# Table of maximum atomic spin moments: crystals that contain chromium

We ran PBEsol calculations in GPAW for 10 crystals that contain chromium, and the table shows the resulting maximum atomic spin moments. No calculation was needed for the mean atomic mass, because it is set by the formula of each crystal.

<table>
<tr><th>crystal</th><th>structure</th><th>mean atomic mass (u)</th><th>max. spin moment of an atom (μB)</th></tr>
<tr><td>ZnCr2S4</td><td>spinel</td><td>42.5</td><td>2.7</td></tr>
<tr><td>VCrWO6</td><td>P-42_1m</td><td>42.5</td><td>2.6</td></tr>
<tr><td>LiCrSeS</td><td>Cm</td><td>42.5</td><td>2.6</td></tr>
<tr><td>YCrO3</td><td>cubic perovskite</td><td>37.8</td><td>2.5</td></tr>
<tr><td>CrCo2Ge</td><td>Heusler</td><td>60.6</td><td>2.0</td></tr>
<tr><td>CrOsSb3As</td><td>Pm</td><td>113.7</td><td>1.9</td></tr>
<tr><td>Hf3Ti2CrN6</td><td>Pm</td><td>63.9</td><td>1.8</td></tr>
<tr><td>Nb2MnCrP2</td><td>Pmn2_1</td><td>59.1</td><td>1.5</td></tr>
<tr><td>Cr4C3N</td><td>Pm-3m</td><td>32.3</td><td>1.4</td></tr>
<tr><td>CrCoO4</td><td>Pnma</td><td>29.2</td><td>0.6</td></tr>
</table>

Knowing the mean atomic mass of a crystal here tells you little about its maximum atomic spin moment. If you sort by maximum atomic spin moment, ZnCr2S4 comes out on top with 2.7 μB, while CrCoO4 sits at the bottom with 0.6 μB.